### Surface energy and mean nearest-neighbour distance in a set of films with (11-20) faces

The table below lists surface energy and mean nearest-neighbour distance for 9 films with (11-20) faces, calculated with EAM in LAMMPS 22 Jul 2025.

```
crystal        crystal structure   film  surface energy (J/m²)  mean nearest-neighbour distance (Å)
PdPt(11-20)                 R-3m  5.6 Å                   2.19                                2.617
TaAl(11-20)              WC type  7.3 Å                   1.61                                2.736
NiPd(11-20)                 R-3m  6.7 Å                   1.77                                2.543
Al3Co(11-20)                R-3m  8.4 Å                   1.82                                2.493
AgW2(11-20)            CdI2 type  6.9 Å                   1.75                                2.721
TaWMo(11-20)                P3m1  6.8 Å                   2.29                                2.726
Al(11-20)                    hcp  5.7 Å                   0.78                                2.614
Al7Ni(11-20)               P-6m2  4.2 Å                   1.19                                2.686
CoCuAg(11-20)               P3m1  5.3 Å                   1.42                                2.498
```

Sorting by mean nearest-neighbour distance does not bring the surface energies into any recognisable order. PdPt(11-20) and Al(11-20) are almost equal in mean nearest-neighbour distance, at 2.617 Å and 2.614 Å, but clearly apart in surface energy, at 2.19 J/m² and 0.78 J/m². The largest mean nearest-neighbour distance in the table belongs to TaAl(11-20) (2.736 Å), the smallest to Al3Co(11-20) (2.493 Å).